Calculated maximum shift of a host atom and outward shift of the neighbours across point defects in crystals that contain silicon

Calculations with PET-OMAD-S in UPET 0.3.1 supplied the maximum shift of a host atom and outward shift of the neighbours shown here for 10 point defects in crystals that contain silicon.

```
crystal     crystal structure                                             defect  max. shift of a host atom (Å)  mean outward shift of neighbours (Å)
Pd6Si2Ge                   P3         Pd vacancy (4-fold site), cell of 26 atoms                          0.250                                −0.096
TiSi                     Cmmm                       Ti vacancy, cell of 31 atoms                          0.191                                −0.073
TiSiGe                   Fdd2                       Ti vacancy, cell of 35 atoms                          0.143                                −0.044
Si2Ge                    P3m1  Si-on-Ge antisite (site 2 of 4), cell of 36 atoms                          0.039                                −0.038
Zr2WSi2                P4/mbm                       Si vacancy, cell of 29 atoms                          0.102                                −0.032
Si4GeC3                 P-43m                Si-on-Ge antisite, cell of 32 atoms                          0.018                                −0.018
Na2Al2SiGe               P4mm                       Al vacancy, cell of 23 atoms                          0.097                                −0.010
Si3GeSnC3                P3m1         Si vacancy (site 2 of 3), cell of 31 atoms                          0.372                                 0.075
Si7Sn                   P-4m2  Sn-on-Si antisite (site 2 of 4), cell of 32 atoms                          0.169                                 0.162
TaSiC2                   P3m1         Si vacancy (site 2 of 4), cell of 47 atoms                          0.497                                 0.483
```

Values of maximum shift of a host atom range from 0.018 Å for the Si-on-Ge antisite in Si4GeC3 up to 0.497 Å for the Si vacancy in TaSiC2. No clear relation between outward shift of the neighbours and maximum shift of a host atom appears in this table. Averaged over the 3 crystals that contain carbon, the maximum shift of a host atom is 0.296 Å. For the rest, it is 0.142 Å.